Calculations with PBEsol in Elk 10.4.9 were carried out for 6 crystals with the bcc structure, and the resulting Fermi velocity, density of states near the Fermi level, maximum atomic spin moment and degree of spin polarisation near the Fermi level are tabulated below. The calculations were based on structures previously relaxed with PBE.

```
crystal  mean Fermi velocity (×10⁵ m/s)  DOS within 0.2 eV of the Fermi level (states/eV per atom)  max. spin moment of an atom (μB)  degree of spin polarisation (%)
Fe                                3.990                                                       0.97                               2.2                               47
Co                                3.140                                                       1.53                               1.8                               80
Ni                                2.481                                                       1.79                               0.6                               69
Ir                                3.660                                                       1.89                               0.5                               14
Mn                                2.668                                                       2.07                               0.8                               46
Nd                                1.025                                                       8.20                               3.5                               84
```

The maximum atomic spin moment mostly increases along with the degree of spin polarisation near the Fermi level. Co does not follow this tendency. Compared with Fe, it has the higher degree of spin polarisation near the Fermi level (80 % against 47 %), but the smaller maximum atomic spin moment (1.8 μB against 2.2 μB). Nd has the largest maximum atomic spin moment of the table, 3.5 μB, and Ir the smallest, 0.5 μB.